The following 13 crystals that contain vanadium were calculated with PBEsol in SIESTA, and the table gives their maximum atomic spin moments. The column of mean atomic mass is included for reference and is determined by composition alone.

```
crystal   structure  max. spin moment of an atom (μB)  mean atomic mass (u)
VC         P6_3/mmc                              0.12                 31.48
VOF             R-3                              1.90                 28.65
LiVGaS4        Imma                              1.01                 36.55
VMnAsP         P3m1                              1.98                 52.94
Nb2VWO8        Cmm2                              1.58                 45.72
NbVSe4       P2_1/c                              1.53                 76.62
VCrCN        P4/mmm                              1.25                 32.24
CsVBr3     P6_3/mmc                              2.73                 84.71
KVSeO          Pmm2                              1.94                 46.25
V2O3           Ia-3                              1.96                 29.98
V2CoO4       spinel                              2.25                 32.12
V3WO8          C2/m                              1.40                 38.72
ZrHf2VO8       C2/m                              1.07                 52.26
```

Within this set, the mean atomic mass does not follow the maximum atomic spin moment in any evident way. VMnAsP and V2O3 have nearly the same maximum atomic spin moment (1.98 μB and 1.96 μB) but clearly different mean atomic masses (52.94 u and 29.98 u). The maximum atomic spin moment ranges from 0.12 μB for VC to 2.73 μB for CsVBr3.